**Crystals that contain antimony: calculated Poisson's ratio, bulk modulus, volume per atom and transverse speed of sound**

Covered here: 11 crystals that contain antimony, each with its Poisson's ratio, bulk modulus, volume per atom and transverse speed of sound as calculated by PET-OMat-S in UPET.

| crystal | structure | Poisson's ratio | bulk modulus (GPa) | volume per atom (Å³) | transverse speed of sound (km/s) |
|---|---|---|---|---|---|
| BaMg2PbSb | Pmm2 | 0.30 | 33.1 | 30.94 | 1.7 |
| In4SbAs2P | Pmm2 | 0.27 | 46.5 | 30.40 | 2.2 |
| GaIn2SbAs2 | I-4m2 | 0.29 | 46.8 | 29.79 | 2.1 |
| In4SbAsP2 | Amm2 | 0.27 | 47.7 | 29.66 | 2.3 |
| CaMg2Sb2 | P-3m1 | 0.25 | 40.2 | 28.88 | 2.5 |
| Al3GaIn2SbAs5 | Cm | 0.26 | 55.5 | 26.50 | 2.6 |
| Ga4SbAs3 | Amm2 | 0.24 | 53.6 | 25.37 | 2.6 |
| Mg3Cu3Sb4 | P-43m | 0.43 | 50.8 | 24.74 | 1.2 |
| Ga8SbP7 | Cm | 0.24 | 68.5 | 21.88 | 3.2 |
| TaNbGe2BiSb | Imm2 | 0.26 | 118.5 | 20.14 | 2.6 |
| Fe3NiSb3As5 | Pm | 0.26 | 98.6 | 17.56 | 2.7 |

Across the table, transverse speed of sound mostly falls as Poisson's ratio increases, so a higher Poisson's ratio tends to mean a lower transverse speed of sound. Al3GaIn2SbAs5 and CaMg2Sb2 run against this tendency: Al3GaIn2SbAs5 has the higher Poisson's ratio of the two (0.26 against 0.25), yet its transverse speed of sound is higher (2.6 km/s against 2.5 km/s). Of the entries, 3 contain magnesium. Their mean Poisson's ratio is 0.33, against 0.26 for the remainder.